**Table of outward shift of the neighbours, defect formation energy and maximum shift of a host atom for arsenic vacancies in crystals that contain phosphorus**

For 13 arsenic vacancies in crystals that contain phosphorus, the outward shift of the neighbours, defect formation energy and maximum shift of a host atom were computed with r2SCAN using VASP, and the results are collected in the following table.

```
crystal     crystal structure                                               defect  mean outward shift of neighbours (Å)  defect formation energy (eV)  max. shift of a host atom (Å)
Al3BAs2P2                P3m1  As vacancy (next to 1 Al and 3 B), cell of 31 atoms                                   0.8                          2.21                            1.1
In4Sb2AsP                 R3m                         As vacancy, cell of 31 atoms                                  −0.3                          2.49                            0.9
Ga2InAsP2                  Cm                         As vacancy, cell of 35 atoms                                  −0.2                          3.61                            0.7
In6As5P                    Cm           As vacancy (site 2 of 5), cell of 23 atoms                                  −0.1                          2.78                            0.6
In8As5P3                   Pm           As vacancy (site 2 of 5), cell of 31 atoms                                  −0.2                          2.77                            0.6
In2AsP                     Pm           As vacancy (site 1 of 3), cell of 23 atoms                                  −0.2                          2.79                            0.5
AlIn2AsP2                Imm2                         As vacancy, cell of 29 atoms                                  −0.1                          3.86                            0.5
Al3GaAs2P2                 Pm          As vacancy (next to 4 Al), cell of 31 atoms                                  −0.2                          4.47                            0.5
GaIn5As5P                P3m1           As vacancy (site 3 of 5), cell of 35 atoms                                  −0.3                          2.78                            0.4
Ga5As4P                   R3m           As vacancy (site 1 of 4), cell of 29 atoms                                  −0.2                          3.67                            0.3
Al7As6P                   R3m           As vacancy (site 4 of 6), cell of 41 atoms                                  −0.2                          4.59                            0.3
In4As3P                   R3m           As vacancy (site 3 of 3), cell of 31 atoms                                  −0.2                          2.81                            0.3
B2AsP                   P-4m2                         As vacancy, cell of 31 atoms                                   0.1                          5.41                            0.1
```

- The lowest defect formation energy was calculated for the As vacancy in Al3BAs2P2, 2.21 eV, whereas the As vacancy in B2AsP reaches the highest defect formation energy in the set, 5.41 eV.
- When the crystals are compared in pairs, the one with the larger maximum shift of a host atom usually has the lower defect formation energy.
- Compare the As vacancy in Al3GaAs2P2 and the As vacancy in In4As3P: the maximum shift of a host atom is larger for the As vacancy in Al3GaAs2P2 (0.5 Å against 0.3 Å), whereas the defect formation energy of the As vacancy in Al3GaAs2P2 is higher (4.47 eV against 2.81 eV). This does not follow the tendency.
- For the As vacancy in Ga2InAsP2 and the As vacancy in GaIn5As5P, the tendency is not followed either. The As vacancy in Ga2InAsP2 is found to have the larger maximum shift of a host atom of the two (0.7 Å and 0.4 Å, respectively), whereas the defect formation energy calculated for the As vacancy in Ga2InAsP2 (3.61 eV) is higher than that calculated for the As vacancy in GaIn5As5P (2.78 eV).

The defect energies are for neutral defects, with atoms exchanged with the pure elements.